We run PBE calculations in GPAW on 12 films with (10-10) faces and collect their work function, mean nearest-neighbour distance and density of states near the Fermi level in the table below.

| crystal | crystal structure | film | work function (eV) | mean nearest-neighbour distance (Å) | DOS within 0.2 eV of the Fermi level (states/eV per atom) |
|---|---|---|---|---|---|
| Nb2C(10-10) | CdI2 type | 10.8 Å | 3.3 | 2.1580 | 0.701 |
| GaSe(10-10) | NiAs type | 16.3 Å | 4.8 | 2.7235 | 0.296 |
| AlCu(10-10) | R-3m | 4.8 Å | 4.4 | 2.4938 | 0.474 |
| Cu3Sn(10-10) | P6_3/mmc | 9.7 Å | 4.3 | 2.5893 | 0.385 |
| ZrTi2N3(10-10) | P-3m1 | 5.4 Å | 4.1 | 1.9586 | 0.543 |
| Zr2CN(10-10) | R-3m | 3.8 Å | 2.6 | 2.1401 | 0.421 |
| CoGe2(10-10) | CdI2 type | 10.5 Å | 4.4 | 2.3485 | 0.751 |
| Ni2Ge3(10-10) | P-3m1 | 10.5 Å | 4.5 | 2.3826 | 0.523 |
| ZrNb2N3(10-10) | – | 8 Å, Zr at the surface | 3.6 | 2.1786 | 0.419 |
| NbC(10-10) | P6_3/mmc | 12.8 Å | 3.8 | 2.1169 | 0.490 |
| NiAs(10-10) | NiAs type | 6.3 Å | 4.9 | 2.3849 | 0.877 |
| TaN(10-10) | NiAs type | 10.1 Å | 4.4 | 2.1740 | 0.293 |

- The table shows a clear tendency. Crystals whose mean nearest-neighbour distance is larger mostly have a work function that is larger too.
- Not every pair follows it. Nb2C(10-10) has a mean nearest-neighbour distance of 2.1580 Å and ZrTi2N3(10-10) one of 1.9586 Å, but the work function of Nb2C(10-10) is 3.3 eV, which is smaller than the 4.1 eV of ZrTi2N3(10-10).
- We also see it for Cu3Sn(10-10) compared with Ni2Ge3(10-10): Cu3Sn(10-10) has the larger mean nearest-neighbour distance, 2.5893 Å to 2.3826 Å, while its work function of 4.3 eV is smaller than the 4.5 eV we get for Ni2Ge3(10-10).
- For Zr2CN(10-10) we find a mean nearest-neighbour distance of 2.1401 Å and a work function of 2.6 eV. For NbC(10-10) the mean nearest-neighbour distance is about the same, 2.1169 Å, but the work function is clearly different, 3.8 eV.